VASP calculations with PBEsol+D3(BJ) supplied the minimum direct gaps of the 14 crystals that contain sulfur tabulated below. Relaxed structures served as input, obtained beforehand with PBEsol. The mean atomic mass is not a calculated result. It follows from the chemical formula.

| crystal | structure | minimum direct gap (eV) | mean atomic mass (u) |
|---|---|---|---|
| CsHSO4 | P2_1/c | 5.6 | 32.85 |
| Li2SeC2SN2 | Pm | 4.1 | 22.12 |
| GeS2 | I-42d | 2.6 | 45.58 |
| LiGaS2 | P2_1 | 2.4 | 35.20 |
| Ag2SeC2SN2 | Pm | 2.3 | 47.35 |
| Na2In2GeS6 | Cc | 2.3 | 49.15 |
| Au2SeC2SN2 | Pm | 2.2 | 69.63 |
| ZnS | R3m | 2.1 | 48.72 |
| Cu2SeC2SN2 | Pm | 2.1 | 36.27 |
| LaSO | Cmce | 1.9 | 62.32 |
| AgBiS2 | R-3m | 1.9 | 95.24 |
| AgBi2S3Cl | P2_1/m | 1.2 | 93.92 |
| BaSeS3 | P2_1/m | 0.8 | 62.50 |
| Zn2TeS | P3m1 | 0.3 | 72.60 |

The mean atomic mass and the minimum direct gap mostly move in opposite directions in this table. Against the trend, Na2In2GeS6 combines a higher mean atomic mass than Cu2SeC2SN2 (49.15 u versus 36.27 u) with a larger minimum direct gap (2.3 eV versus 2.1 eV). No uniform direction appears in the minimum direct gap down the group: Cu2SeC2SN2 2.1 eV, Ag2SeC2SN2 2.3 eV, Au2SeC2SN2 2.2 eV.